Computed work function and density of states near the Fermi level for a set of films with (101) faces

The table lists the work function and density of states near the Fermi level of 12 films with (101) faces, which I calculated with LDA in VASP. Before these calculations, the structures were relaxed with r2SCAN.

```
crystal,crystal structure,film,work function (eV),DOS within 0.2 eV of the Fermi level (states/eV per atom)
Sc2Sb(101),P4/nmm,14.7 Å,2.94,1.335
Th2Al(101),I4/mcm,13.5 Å,3.45,1.225
Zr2Ir(101),I4/mcm,4.3 Å,3.86,1.319
Zr2Fe(101),I4/mcm,6.3 Å,4.00,1.421
CrAl(101),P4/nmm,10.6 Å,4.11,0.710
Nb2Ni(101),I4/mcm,11.4 Å,4.38,1.196
Al2Cu(101),I4/mcm,5.6 Å,4.62,0.405
NiMo2(101),I4/mcm,3.7 Å,4.75,1.290
NbRh(101),P4/mmm,6.8 Å,4.93,1.198
MnPt(101),P4/mmm,8.9 Å,5.03,0.556
IrO2(101),rutile,7.7 Å,5.61,0.607
CuO(101),P4_2/mmc,15.1 Å,5.79,0.596
```

In general, where the work function is larger, the density of states near the Fermi level tends to be lower. One exception is NiMo2(101): its work function is larger than that of CrAl(101) (4.75 eV against 4.11 eV), yet its density of states near the Fermi level is higher (1.290 states/eV per atom against 0.710 states/eV per atom). CuO(101) has the largest work function in the table (5.79 eV), and Sc2Sb(101) has the smallest work function (2.94 eV).